The table lists Fermi velocity, Drude plasma energy, product of resistivity and mean free path and density of states near the Fermi level for 9 elemental crystals. All values were calculated with r2SCAN in VASP. Before these calculations, each structure was relaxed with PBE.

```
crystal  structure  mean Fermi velocity (×10⁵ m/s)  Drude plasma energy (eV)  resistivity × mean free path (×10⁻¹⁶ Ω m²)  DOS within 0.2 eV of the Fermi level (states/eV per atom)
Ru             fcc                           6.922                     10.57                                         3.6                                                       1.07
Ir             fcc                           7.916                     10.60                                         3.8                                                       0.91
Pd             fcc                           2.850                      7.11                                         4.6                                                       2.11
Mo             bcc                           8.244                      8.59                                         6.3                                                       0.57
In          I4/mmm                          15.273                     10.44                                         7.4                                                       0.44
Au             bcc                          14.406                      9.23                                         8.5                                                       0.28
Ag             fcc                          14.541                      9.22                                         8.6                                                       0.26
Li             bcc                           9.168                      7.03                                         9.4                                                       0.44
Rb             bcc                           8.152                      3.88                                        25.6                                                       0.82
```

Sort the rows by Drude plasma energy, and the product of resistivity and mean free path mostly falls. Compare Au with Pd. The Drude plasma energy is 9.23 eV for Au and 7.11 eV for Pd. The product of resistivity and mean free path is 8.5 ×10⁻¹⁶ Ω m² and 4.6 ×10⁻¹⁶ Ω m². So Au has the higher Drude plasma energy and yet the larger product of resistivity and mean free path. At the top for product of resistivity and mean free path stands Rb, with 25.6 ×10⁻¹⁶ Ω m². At the bottom stands Ru, with 3.6 ×10⁻¹⁶ Ω m².